## Calculated values: effective electron mass, band gap and effective hole mass of crystals of three elements

Each of the 6 crystals of three elements below is given with its effective electron mass, band gap and effective hole mass. These were calculated with r2SCAN+rVV10 in VASP. The geometries come from an earlier relaxation with LDA.

```
crystal	structure	electron mass (mₑ)	band gap (eV)	hole mass (mₑ)
GdScO3	P3m1	1.01	3.98	0.972
MgPbS2	R3m	0.53	1.37	0.707
MgGeN2	Pna2_1	0.26	3.49	0.602
GaAlSb2	Cm	0.12	0.66	0.173
In4AsP3	Amm2	0.07	0.94	0.153
In3AsP2	P6_3mc	0.07	0.86	0.167
```

A larger effective electron mass goes with a larger band gap in most cases here. An exception is GaAlSb2. It has a larger effective electron mass than In4AsP3 (0.12 mₑ and 0.07 mₑ), yet a smaller band gap (0.66 eV and 0.94 eV). The band gap ranges from 0.66 eV for GaAlSb2 to 3.98 eV for GdScO3.